The table below gives the distance to the site's neighbours and change in volume per atom of 12 lead-doped crystals, calculated with MACE-MPA-0 in MACE.

```
crystal,crystal structure,defect,mean distance to neighbours (Å),change in volume (%)
AlGaInN3,P3m1,"Pb-doped, cell of 24 atoms",2.20,4.721
Fe6Ge2B,P-62m,"Pb-doped, cell of 27 atoms",2.64,4.620
AlGaO3,R32,"Pb-doped, cell of 40 atoms",2.19,4.418
ZrTiN2,P4/mmm,"Pb-doped, cell of 32 atoms",2.44,3.643
Al2GaCo3,P4/mmm,"Pb-doped, cell of 24 atoms",2.59,3.589
YAl5N6,P3m1,"Pb-doped, cell of 36 atoms",2.32,2.963
Al3Ga3AsP5,Cm,"Pb-doped, cell of 24 atoms",2.64,2.876
Na2TaNbO6,R3,"Pb-doped, cell of 30 atoms",2.63,2.210
Al10WMo,P312,"Pb-doped, cell of 36 atoms",2.86,1.742
Zn5Hg3S8,P3m1,"Pb-doped, cell of 48 atoms",2.77,0.921
GaInSb2,R3m,"Pb-doped, cell of 32 atoms",2.93,0.862
ZrTiSn2,Pmn2_1,"Pb-doped, cell of 32 atoms",3.06,0.519
```

Taken as a whole, the table suggests that a smaller change in volume per atom usually accompanies a larger distance to the site's neighbours. Pb-doped Fe6Ge2B and Pb-doped YAl5N6 illustrate an exception: the distance to the site's neighbours of Pb-doped Fe6Ge2B (2.64 Å) is larger than that of Pb-doped YAl5N6 (2.32 Å), but the change in volume per atom of Pb-doped Fe6Ge2B (4.620 %) is larger than that of Pb-doped YAl5N6 (2.963 %). Pb-doped Fe6Ge2B and Pb-doped Na2TaNbO6 are practically level in distance to the site's neighbours, with 2.64 Å and 2.63 Å, yet their change in volume per atom differs clearly, being 4.620 % for the former and 2.210 % for the latter. Splitting the table, the 3 entries that contain nitrogen average 2.32 Å in distance to the site's neighbours, compared with 2.70 Å for the others. In terms of distance to the site's neighbours, Pb-doped ZrTiSn2 (3.06 Å) and Pb-doped AlGaO3 (2.19 Å) mark the two ends of the range.